## Results for films with (001) faces: mean nearest-neighbour distance and surface energy

Listed are 8 films with (001) faces with their mean nearest-neighbour distance and surface energy, as calculated in MACE with MACE-MPA-0.

```
crystal         crystal structure    film  mean nearest-neighbour distance (Å)  surface energy (J/m²)
Cu2Sb(001)                 P4/nmm  12.3 Å                                2.621                   0.35
HfSnO4(001)                P2_1/c  10.8 Å                                2.036                   1.33
SiO2(001)                P4_2/mnm   6.7 Å                                1.723                   2.70
ThN(001)                rock salt   7.7 Å                                2.537                   1.11
In2Ni3Bi2(001)               C2/m  10.2 Å                                2.598                   0.55
TiN(001)                rock salt  12.6 Å                                2.065                   1.25
NbMnSi2(001)                 P2_1  14.3 Å                                2.391                   1.99
GaPt(001)                   P2_13   5.0 Å                                2.506                   0.85
```

In most pairs of crystals, the one with the higher surface energy had the smaller mean nearest-neighbour distance. Against this tendency, ThN(001) had a higher surface energy than GaPt(001) (1.11 J/m² and 0.85 J/m²) but a larger mean nearest-neighbour distance (2.537 Å and 2.506 Å). Of the crystals listed, SiO2(001) had the highest surface energy, 2.70 J/m², and Cu2Sb(001) the lowest surface energy, 0.35 J/m².